### Computed band gaps of selected crystals of four elements

Calculations with r2SCAN+rVV10 in the unnamed code supplied the band gaps shown below for 10 crystals of four elements. All structures used here had first been relaxed with r2SCAN. The column of mean atomic mass is fixed by the formula of each crystal and is not a computed result.

\begin{tabular}{lrrr}
\hline
crystal & structure & band gap (eV) & mean atomic mass (u) \\
\hline
CaCo2Si4O12 & C2 & 0.50 & 24 \\
AlGa2InSb4 & R3m & 0.23 & 96 \\
Y4InAgHg2 & R-3m & 0.00 & 122 \\
FeCu2GeSe4 & I-42m & 0.21 & 71 \\
Ti4CoNi3Si4 & Pm & 0.00 & 45 \\
Al3CoNiCu & Cmcm & 0.00 & 44 \\
ZrHfCN & Pm & 0.00 & 74 \\
Ba2SrFe3O9 & P-3m1 & 0.00 & 45 \\
Sr2NiTeO6 & Immm & 1.55 & 46 \\
Zn2CdTe2Se & Cm & 1.19 & 96 \\
\hline
\end{tabular}

Sorting the crystals by band gap leaves the mean atomic mass without any clear pattern.